**Computed band gaps of selected crystals that contain selenium**

Using VASP 6.6.1 at the r2SCAN+rVV10 level, we calculated the band gaps of 17 crystals that contain selenium. The values are listed below. Structural relaxation was done beforehand, with HSE06+D3. The mean atomic mass is determined by the formula and does not depend on the calculations.

\begin{tabular}{lrr}
\hline
crystal & band gap (eV) & mean atomic mass (u) \\
\hline
AlIn2Se3 (P1) & 1.46 & 82.26 \\
Sb2Se3 (Pnma) & 1.11 & 96.09 \\
WSe2 (P6\_3/mmc) & 1.13 & 113.93 \\
As2Se3 (Pnma) & 0.90 & 77.35 \\
Mo4Se7S (R3m) & 1.05 & 80.72 \\
Se2C (Cmce) & 2.65 & 56.65 \\
Se2C (Pbcn) & 2.53 & 56.65 \\
In4Sb4Se3S (Cm) & 1.11 & 101.27 \\
Se2C (Pa-3) & 2.93 & 56.65 \\
Se2C (P4\_2/mnm) & 2.55 & 56.65 \\
SnSe2 (CdI2 type) & 1.00 & 92.22 \\
In2Se3 (P-3m1) & 0.39 & 93.31 \\
Se2C (Pnma) & 2.64 & 56.65 \\
MgPSe3 (R-3) & 2.49 & 58.44 \\
Se2C (rutile) & 2.66 & 56.65 \\
Sb3As5Se12 (Pm) & 0.60 & 84.38 \\
Mo2SeS3 (Pm) & 1.03 & 61.18 \\
\hline
\end{tabular}

The band gap and the mean atomic mass broadly move in opposite directions. A crystal with a larger band gap will usually have a lower mean atomic mass, though not always. The trend does not hold everywhere. Compare WSe2 and As2Se3, with a band gap of 1.13 eV and 0.90 eV respectively. Although WSe2 has the larger band gap, its mean atomic mass of 113.93 u is higher than the 77.35 u found for As2Se3. In4Sb4Se3S likewise does not follow the trend when set against Sb3As5Se12. Its band gap is larger (1.11 eV versus 0.60 eV), whereas its mean atomic mass is higher (101.27 u versus 84.38 u). Of the crystals in the table, Se2C (Pa-3) has the largest band gap (2.93 eV) and In2Se3 the smallest band gap (0.39 eV).